## Overview of crystals of three elements with calculated Debye temperature, estimated Vickers hardness and maximum zone-centre phonon frequency without LO shift

This table gives calculated values, not measured ones: the Debye temperature, estimated Vickers hardness and maximum zone-centre phonon frequency without LO shift of 7 crystals of three elements, obtained with MACE-MPA-0+D3(BJ) in MACE.

```
crystal   structure  elastic Debye temperature (K)  estimated Vickers hardness (GPa)  max. phonon at Γ, no LO shift (cm⁻¹)
SiGe5N8        R-3m                          812.2                                26                                836.27
Si7SnC8        P3m1                          898.1                                22                                873.53
Ga2BP3         Imm2                          433.1                                 7                                526.76
Al4GaP5        Imm2                          484.8                                 6                                454.86
Al3SbAs2       Imm2                          321.9                                 5                                342.91
Ga6As5N        P3m1                          278.9                                 4                                541.39
GaInAs2        P3m1                          241.7                                 4                                247.25
```

The table shows a tendency for the maximum zone-centre phonon frequency without LO shift to increase along with the Debye temperature. Counter to this tendency, the maximum zone-centre phonon frequency without LO shift of Al4GaP5 (454.86 cm⁻¹) is lower than that of Ga6As5N (541.39 cm⁻¹), even though the Debye temperature of Al4GaP5 is higher (484.8 K vs 278.9 K). The maximum zone-centre phonon frequency without LO shift ranges from 247.25 cm⁻¹ for GaInAs2 to 873.53 cm⁻¹ for Si7SnC8. Among the 3 crystals that contain arsenic, the mean maximum zone-centre phonon frequency without LO shift is 377.18 cm⁻¹, against 672.86 cm⁻¹ for all other entries.